Calculated density, mean nearest-neighbour distance, density of states near the Fermi level and net spin moment per atom of crystals of three elements

For 9 crystals of three elements, the density, mean nearest-neighbour distance, density of states near the Fermi level and net spin moment per atom were calculated with rVV10 using the unnamed code. The results are collected in the following table.

\begin{tabular}{lrrrrr}
\hline
crystal & structure & density (g/cm³) & mean nearest-neighbour distance (Å) & DOS within 0.2 eV of the Fermi level (states/eV per atom) & net moment per atom (μB) \\
\hline
CrPS3 & C2/m & 3.072 & 2.2277 & 0.4 & 0.56 \\
Ga2Fe2S5 & P-3m1 & 3.934 & 2.3527 & 0.8 & 0.80 \\
RuPBr & P-6m2 & 5.322 & 2.5719 & 0.7 & 0.63 \\
V2Pb2Te5 & P-3m1 & 7.005 & 2.9621 & 0.8 & 0.46 \\
ZnFeO2 & P4mm & 5.768 & 1.9902 & 0.6 & 0.78 \\
VPt2S6 & C2/m & 5.862 & 2.4183 & 0.5 & 0.11 \\
FeClO & Pmmn & 3.697 & 2.0585 & 1.0 & 1.32 \\
CrPtS4 & P2/m & 5.654 & 2.4000 & 0.5 & 0.40 \\
Cu3GeO4 & Cm & 5.838 & 1.9508 & 0.7 & 0.12 \\
\hline
\end{tabular}

The net spin moment per atom ranges from 0.11 μB for VPt2S6 to 1.32 μB for FeClO. In general, the net spin moment per atom is smaller where the density is higher, with some exceptions. One departure from the trend concerns Ga2Fe2S5 and CrPS3. With a density of 3.934 g/cm³, Ga2Fe2S5 lies above CrPS3 at 3.072 g/cm³, but its net spin moment per atom, 0.80 μB, is larger than that of CrPS3, 0.56 μB. The comparison of V2Pb2Te5 with Cu3GeO4 gives a further counterexample. Here V2Pb2Te5 has the higher density (7.005 g/cm³ versus 5.838 g/cm³), and its net spin moment per atom, at 0.46 μB, is nevertheless larger than the value of 0.12 μB for Cu3GeO4. For the 3 crystals that contain iron, the net spin moment per atom averages 0.97 μB. The corresponding figure for the other crystals is 0.38 μB. ZnFeO2 and Cu3GeO4 have nearly the same density (5.768 g/cm³ and 5.838 g/cm³), yet their net spin moments per atom differ clearly, at 0.78 μB and 0.12 μB.